Crystals that contain aluminium compared by maximum zone-centre phonon frequency without LO shift, band gap and formation energy

Here we have 10 crystals that contain aluminium, and for each one the maximum zone-centre phonon frequency without LO shift, band gap and formation energy were calculated with PBEsol, using VASP 6.6.1.

```
crystal,"max. phonon at Γ, no LO shift (cm⁻¹)",band gap (eV),formation energy (eV/atom)
GaAl3N4 (R-3m),807,3.06,-1.0929
AlIn3Pt2 (Cmmm),259,0.00,-0.5495
Ta2Al3Cu (R-3m),551,0.00,-0.3555
AlInSe3 (R3c),287,0.19,-0.6216
LuYAl2O6 (P4/mmm),839,2.90,-3.3116
Al4InSb5 (R3m),323,0.83,-0.0940
YSc2AlN4 (I4/mmm),538,0.28,-1.6892
AlGaCo (half-Heusler),299,0.00,-0.2520
Al2In (I4/mmm),266,0.00,0.1120
Al2S3 (R-3c),411,2.40,-1.1009
```

LuYAl2O6 comes out with the highest maximum zone-centre phonon frequency without LO shift in the table, 839 cm⁻¹, while AlIn3Pt2 has the lowest, 259 cm⁻¹. Looking across the table, a larger band gap tends to come with a higher maximum zone-centre phonon frequency without LO shift. The tendency does not hold for every pair. Al4InSb5 has the larger band gap (0.83 eV against 0.00 eV for Ta2Al3Cu), yet its maximum zone-centre phonon frequency without LO shift of 323 cm⁻¹ is lower than that of Ta2Al3Cu, at 551 cm⁻¹. Averaged over the 4 crystals that contain indium, the maximum zone-centre phonon frequency without LO shift is 284 cm⁻¹. For the remaining ones it is 574 cm⁻¹.